### Density of states near the Fermi level, net spin moment per atom and Fermi velocity of crystals of space group Imm2

Listed here are 9 crystals of space group Imm2 together with their density of states near the Fermi level, net spin moment per atom and Fermi velocity. The values come from r2SCAN calculations run in VASP 6.6.1. These calculations start from structures that had already been relaxed with PBEsol.

| crystal | DOS within 0.2 eV of the Fermi level (states/eV per atom) | net moment per atom (μB) | mean Fermi velocity (×10⁵ m/s) |
|---|---|---|---|
| ZrVN2 | 0.22 | 0.25 | 1.82 |
| HfVN2 | 0.17 | 0.25 | 1.84 |
| Ni3Pd | 1.16 | 0.65 | 2.56 |
| CoNiCu | 0.94 | 0.85 | 2.95 |
| Co2NiCu | 0.84 | 1.06 | 3.27 |
| FeCoPt | 0.84 | 1.74 | 3.36 |
| Co3Pd | 0.81 | 1.45 | 3.62 |
| CoNiPt | 0.75 | 1.01 | 3.80 |
| FeNiPd | 0.58 | 1.35 | 4.46 |

On average, the net spin moment per atom is 1.22 μB for the 5 crystals that contain cobalt, and 0.62 μB for the rest. Crystals with a higher Fermi velocity tend to have a larger net spin moment per atom as well. The trend does not hold for CoNiPt and FeCoPt. Although CoNiPt has a higher Fermi velocity (3.80 ×10⁵ m/s versus 3.36 ×10⁵ m/s), its net spin moment per atom is smaller, at 1.01 μB compared with 1.74 μB.